We calculate the formation energy, volume per atom and density of states near the Fermi level of 9 crystals that contain palladium with MS2, using VASP 6.6.1, and collect the results in the table below. We take the mean atomic mass from the formula, so it does not depend on the calculations.

| crystal | mean atomic mass (u) | formation energy (eV/atom) | volume per atom (Å³) | DOS within 0.2 eV of the Fermi level (states/eV per atom) |
|---|---|---|---|---|
| PdIrGe (P-62m) | 124 | −0.29 | 14.81 | 0.7 |
| InPd6Sn (Fm-3m) | 109 | −0.53 | 15.67 | 0.6 |
| FePd (CsCl type) | 81 | 0.00 | 13.72 | 1.0 |
| SrPd2As2 (I4/mmm) | 90 | −0.80 | 19.58 | 0.4 |
| ZnPd (P4/mmm) | 86 | −0.58 | 13.73 | 0.2 |
| FePd (R-3m) | 81 | 0.01 | 13.46 | 0.8 |
| SrGa2Pd2 (I4/mmm) | 88 | −0.70 | 19.98 | 0.5 |
| FePd (P4/mmm) | 81 | −0.09 | 13.36 | 0.6 |
| In3Pd2 (P-3m1) | 111 | −0.53 | 19.63 | 0.3 |

With 1.0 states/eV per atom, FePd (CsCl type) tops the table in density of states near the Fermi level, and ZnPd comes last with 0.2 states/eV per atom. A higher formation energy largely goes together with a higher density of states near the Fermi level, though not for every pair of crystals. Compared with SrPd2As2, ZnPd has a higher formation energy (−0.58 eV/atom against −0.80 eV/atom) but a lower density of states near the Fermi level (0.2 states/eV per atom against 0.4 states/eV per atom), contrary to the trend. Separating the 3 crystals that contain iron from the rest gives mean values of density of states near the Fermi level of 0.8 states/eV per atom and 0.5 states/eV per atom, respectively.